For this exercise, the density and lattice parameter a of 8 crystals of space group P2_1 that contain oxygen were calculated with SevenNet-0+D3(BJ), using SevenNet, and collected in the table below. We obtained the mean atomic mass from the formula of each crystal, not from the calculations.

| crystal | density (g/cm³) | mean atomic mass (u) | a (Å) |
|---|---|---|---|
| LuTaO4 | 10.1 | 69.99 | 5.11 |
| YTaO4 | 7.7 | 55.64 | 5.17 |
| ZrHfO4 | 7.9 | 55.62 | 5.12 |
| LuNbO4 | 7.9 | 55.31 | 5.15 |
| ScTaO4 | 7.3 | 48.32 | 5.03 |
| YNbO4 | 5.6 | 40.97 | 5.23 |
| SiGeN2O | 3.7 | 28.95 | 5.35 |
| SiGeO4 | 3.0 | 27.45 | 4.92 |

The lattice parameter a was largest for SiGeN2O and smallest for SiGeO4, with values of 5.35 Å and 4.92 Å. We found no clear connection between density and lattice parameter a among these crystals.